Here we look at 14 crystals that contain selenium. Their elastic constant C44, maximum zone-centre phonon frequency without LO shift, minimum optical phonon frequency and Grüneisen parameter were calculated with PET-OMAD-S, using UPET, and are collected in the table.

<table>
<tr><th>crystal</th><th>structure</th><th>C44 (GPa)</th><th>max. phonon at Γ, no LO shift (cm⁻¹)</th><th>min. optical phonon at Γ (cm⁻¹)</th><th>Grüneisen parameter at 300 K</th></tr>
<tr><td>ZnBeTeSe</td><td>R3m</td><td>28.28</td><td>513.6</td><td>58.93</td><td>0.868</td></tr>
<tr><td>AlAgSe2</td><td>I-42d</td><td>13.26</td><td>348.6</td><td>22.79</td><td>0.781</td></tr>
<tr><td>MgZn2Se3</td><td>P3m1</td><td>17.65</td><td>304.9</td><td>44.35</td><td>0.640</td></tr>
<tr><td>MgZnSe2</td><td>P3m1</td><td>14.32</td><td>287.8</td><td>47.32</td><td>0.534</td></tr>
<tr><td>Zn2SeS</td><td>P-4m2</td><td>41.90</td><td>284.4</td><td>78.06</td><td>0.787</td></tr>
<tr><td>MgPb2SeS2</td><td>P-3m1</td><td>44.20</td><td>242.2</td><td>48.09</td><td>2.157</td></tr>
<tr><td>ZrSe</td><td>WC type</td><td>117.26</td><td>240.0</td><td>236.06</td><td>1.505</td></tr>
<tr><td>GaCuSe2</td><td>I-42d</td><td>38.40</td><td>238.9</td><td>59.93</td><td>0.895</td></tr>
<tr><td>HfSnSe</td><td>P4/nmm</td><td>37.58</td><td>229.8</td><td>75.52</td><td>1.839</td></tr>
<tr><td>Cu2ZnSnSe4</td><td>I-42m</td><td>34.46</td><td>222.1</td><td>59.15</td><td>0.883</td></tr>
<tr><td>RhSe2</td><td>Pa-3</td><td>44.25</td><td>220.2</td><td>85.29</td><td>1.736</td></tr>
<tr><td>NaYSe2</td><td>R-3m</td><td>21.74</td><td>213.7</td><td>117.51</td><td>1.790</td></tr>
<tr><td>RbLaSe2</td><td>R-3m</td><td>20.40</td><td>139.8</td><td>69.56</td><td>0.870</td></tr>
<tr><td>SnPbSe2</td><td>R-3m</td><td>41.95</td><td>137.3</td><td>34.81</td><td>2.451</td></tr>
</table>

The largest Grüneisen parameter in the table is that of SnPbSe2, at 2.451. At the other end stands MgZnSe2, with 0.534. As a rule, the Grüneisen parameter and the elastic constant C44 rise together here, although the rule need not hold for every pair. A case that runs against it is NaYSe2, whose Grüneisen parameter of 1.790 exceeds the 0.787 of Zn2SeS, while its elastic constant C44 of 21.74 GPa is lower than the value for Zn2SeS, 41.90 GPa. Comparing HfSnSe with ZrSe gives a further exception. With a Grüneisen parameter of 1.839, HfSnSe lies above ZrSe at 1.505, so HfSnSe has the larger Grüneisen parameter. Even so, its elastic constant C44 of 37.58 GPa is lower than the 117.26 GPa found for ZrSe.